A table of transverse speed of sound, Grüneisen parameter and elastic constant C33 for crystals of space group R-3m that contain nitrogen

For 16 crystals of space group R-3m that contain nitrogen, the transverse speed of sound, Grüneisen parameter and elastic constant C33 were calculated with PET-OMAD-S in UPET 0.3.1, and the table gathers the results.

| crystal | transverse speed of sound (km/s) | Grüneisen parameter at 300 K | C33 (GPa) |
|---|---|---|---|
| CdCN2 | 2.11 | 1.14 | 247 |
| Sr2IN | 2.29 | 1.26 | 77 |
| Sr2HN | 3.38 | 1.42 | 113 |
| Sr2NCl | 2.71 | 1.56 | 88 |
| ZrHfN2 | 3.66 | 1.69 | 373 |
| GaAlN2 | 5.23 | 1.81 | 572 |
| YScIn2N4 | 3.59 | 1.81 | 310 |
| ScGaN2 | 4.11 | 1.90 | 413 |
| Al2PN | 3.96 | 1.99 | 336 |
| YSc2InN4 | 4.38 | 2.02 | 348 |
| ScAlIn2N4 | 4.03 | 2.03 | 404 |
| Y2ScAlN4 | 4.49 | 2.19 | 380 |
| Y2ScGaN4 | 3.48 | 2.24 | 345 |
| ScGaIn2N4 | 3.62 | 2.27 | 357 |
| InAlN2 | 4.41 | 2.33 | 442 |
| GaInN2 | 3.33 | 2.47 | 389 |

A higher elastic constant C33 generally goes with a higher transverse speed of sound here, although individual crystals may not follow it. GaInN2 and Al2PN do not fit the pattern. The elastic constant C33 of GaInN2, 389 GPa, is higher than that of Al2PN, 336 GPa, but its transverse speed of sound is lower: 3.33 km/s versus 3.96 km/s. At the top stands GaAlN2, whose transverse speed of sound of 5.23 km/s is the highest in the table. At the other end lies CdCN2, at 2.11 km/s.